Band gap and density across crystals of space group R-3

The table lists the band gap and density of 13 crystals of space group R-3, calculated with r2SCAN in VASP.

```
crystal,band gap (eV),density (g/cm³)
CdPbO3,0.2,8.648
La2NiHgO6,1.1,8.035
La3Rh2,0.0,7.810
Si,0.0,2.570
La2YGaO6,4.9,6.519
Ta3RuO8,0.0,10.127
SiGe3O8,2.4,6.232
TlMo6Te8,0.0,7.586
La2TiSnO6,1.4,6.214
KAsF6,6.3,3.482
MgAg2C2O6,1.9,4.934
Si3Ge,0.0,3.469
LuInO3,3.3,8.442
```

No clear trend connects density with band gap in this table. The density averages 4.090 g/cm³ among the 3 crystals that contain silicon and 7.180 g/cm³ among the rest.

Ta3RuO8 tops the table in density with 10.127 g/cm³, while Si is at the bottom with 2.570 g/cm³. KAsF6 (3.482 g/cm³) and Si3Ge (3.469 g/cm³) hardly differ in density, but their band gap is 6.3 eV and 0.0 eV.